For each of 9 films that contain iron, the table gives the net spin moment per atom, surface energy, density of states near the Fermi level and mean nearest-neighbour distance as calculated with PBEsol in VASP 6.6.1.

```
crystal	crystal structure	film	net moment per atom (μB)	surface energy (J/m²)	DOS within 0.2 eV of the Fermi level (states/eV per atom)	mean nearest-neighbour distance (Å)
FeCoB2(100)	Pmn2_1	9.0 Å	0.270	3.41	0.608	1.926
FeNi3B2(110)	Fmm2	5.4 Å	0.465	2.80	0.897	2.017
Fe2MoB4(001)	Immm	6.3 Å	0.452	2.77	0.576	1.939
FeCoNi2(110)	P4mm	6.9 Å	1.428	2.72	1.217	2.393
Fe2Ni5(100)	C2/m	15.0 Å	1.204	2.64	1.115	2.420
Fe2CoAu(110)	Pmmm	6.4 Å	1.800	1.92	1.165	2.430
SrFe2As2(101)	I4/mmm	11.1 Å	0.339	1.25	0.651	2.443
FeTe2(001)	Pnnm	3.8 Å	0.485	0.95	1.039	2.388
LiFeO2(001)	I4_1/amd	6.1 Å	0.969	0.72	0.405	1.994
```

- Where the density of states near the Fermi level is higher, the net spin moment per atom is mostly larger too.
- For SrFe2As2(101) and LiFeO2(001) the order is different: SrFe2As2(101) has the higher density of states near the Fermi level (0.651 states/eV per atom versus 0.405 states/eV per atom), while its net spin moment per atom (0.339 μB) is smaller than that of LiFeO2(001) (0.969 μB).
- Values of net spin moment per atom range from 0.270 μB for FeCoB2(100) to 1.800 μB for Fe2CoAu(110).